## Results for point defects in crystals that contain nitrogen: distance to the site's neighbours, change in volume per atom and density of states near the Fermi level

Listed below are 18 point defects in crystals that contain nitrogen together with their distance to the site's neighbours, change in volume per atom and density of states near the Fermi level. These values were obtained from PBEsol calculations in GPAW.

```
crystal	crystal structure	defect	mean distance to neighbours (Å)	change in volume (%)	DOS within 0.4 eV of the Fermi level (states/eV per atom)
NaScI2N2	P4/mbm	12.5% S	2.5810	-3.98	0.424
In4Sb3N	P-4m2	25% Cd	2.3428	-1.73	0.226
CrMoN2	P6_3/mmc	25% Ti	2.1228	-0.60	0.577
TaW2N3	Amm2	16.7% C, −1.5% biaxial strain in the (100) plane	2.1656	-0.53	0.336
Zr3Ti3C2N4	Pmm2	16.7% Hf	2.2047	-0.21	0.329
Sc2AgGeN4	P-6m2	Mo-doped, cell of 32 atoms	1.9962	0.41	0.114
Ti4Nb2C3N3	Pm	25% W	2.1554	0.52	0.368
HfTi5N6	P2/m	20% W	2.1417	1.05	0.390
ZrN	I4/mmm	25% C, −0.75% biaxial strain in the (001) plane	2.2750	1.05	0.281
HfNb5N6	P-6m2	16.7% C	2.1881	1.06	0.279
Zr4HfTi2N7	Cm	14.3% C	2.2240	1.14	0.338
TaNbN2	Pmm2	25% C	2.2217	1.26	0.340
W2Mo3N5	P-6m2	25% Hf	2.2940	1.48	0.481
Ta8N5	P4/mmm	6.25% Sb	2.2960	1.89	0.488
ZrHfTiN3	P3m1	Bi-doped, cell of 24 atoms	2.3387	5.34	0.351
Ta2Nb2CN3	Cm	25% Bi	2.4093	6.04	0.349
MoSiN2	P3m1	25% Sn	2.0002	6.59	0.160
Ti4V3MoN4	Pmm2	25% S	2.1849	10.62	0.816
```

The largest change in volume per atom in the table belongs to Ti4V3MoN4 with 25% S (10.62 %). The smallest belongs to NaScI2N2 with 12.5% S (-3.98 %). Comparing change in volume per atom with density of states near the Fermi level across the table does not reveal a consistent trend. For the 4 crystals in the table that contain molybdenum, the mean change in volume per atom amounts to 4.52 %. The remaining crystals average 0.95 %.